Using Quantum ESPRESSO 7.5 and PBEsol, the density of states near the Fermi level and formation energy were calculated for 10 crystals that contain antimony, as listed in the table below.

| crystal | structure | DOS within 0.2 eV of the Fermi level (states/eV per atom) | formation energy (eV/atom) |
|---|---|---|---|
| FeSb2 | Pnnm | 0.448 | -0.07 |
| LiTa2SbN4 | I-4m2 | 0.301 | -0.53 |
| AlSb2AsP2 | I-4m2 | 0.251 | 0.10 |
| AlGa4Sb3N2 | R3m | 0.224 | 0.10 |
| Al3In2Sb4N | R3m | 0.156 | 0.07 |
| B3SbN2 | I-4m2 | 0.207 | -0.04 |
| Ga2InSbN2 | Imm2 | 0.174 | -0.14 |
| AlGa3Sb2N2 | Pmm2 | 0.301 | -0.07 |
| In4Sb3N | P3m1 | 0.219 | 0.20 |
| InB4Sb5 | R3m | 0.249 | 0.39 |

The formation energy and the density of states near the Fermi level vary largely independently of each other across the table. The highest formation energy belongs to InB4Sb5, and the lowest to LiTa2SbN4. The 4 crystals that contain indium have a mean formation energy of 0.13 eV/atom, the others one of -0.09 eV/atom.